Density and mean nearest-neighbour distance across crystals that contain selenium

We look at 20 crystals that contain selenium. Their density and mean nearest-neighbour distance were calculated with rev-vdW-DF2. The code was VASP. The mean atomic mass is not a calculated result. It follows from the formula.

```
crystal             mean atomic mass (u)  density (g/cm³)  mean nearest-neighbour distance (Å)
Ba2Bi2Se5 (P-3m1)                 120.83            6.263                                3.083
Bi4Se3 (R-3m)                     153.26            8.293                                2.977
Sb2Te2Se (Cm)                     115.54            6.233                                2.965
SnPbSe2 (Pmn2_1)                  120.96            7.097                                2.829
FeBi2Se4 (R-3m)                   112.81            7.323                                2.770
Sc2GeSe (R-3m)                     60.38            4.864                                2.723
HfSnSe4 (P2/m)                    102.18            6.563                                2.695
ReSnSe4 (P3m1)                    103.47            7.297                                2.631
Ge2Sn2Se3S3 (C2/m)                 71.58            5.140                                2.612
W4Te3Se5 (Pm)                     126.08            9.281                                2.593
GeSnSe2S2 (P3m1)                   68.90            4.984                                2.588
MoSnSe2S2 (P-6m2)                  72.79            5.661                                2.580
NbWSe4 (C2/m)                      98.77            7.737                                2.558
ReMoSe4 (P-6m2)                    99.67            8.166                                2.537
RuSe2 (P6_3/mmc)                   86.34            7.088                                2.502
WMo3Se4S4 (Pm)                     76.32            6.597                                2.454
PtSeS (R-3m)                      102.04            8.387                                2.454
Pt3SeS5 (P3m1)                     91.61            8.198                                2.423
BeSe (wurtzite)                    43.99            4.239                                2.234
SiSeS (Pccm)                       46.37            2.977                                2.227
```

Crystals with a higher mean atomic mass mostly have a larger mean nearest-neighbour distance as well. The tendency does not hold for PtSeS and Sc2GeSe. The mean atomic mass is 102.04 u for PtSeS and 60.38 u for Sc2GeSe. The mean nearest-neighbour distance is 2.454 Å for PtSeS and 2.723 Å for Sc2GeSe, so smaller for PtSeS.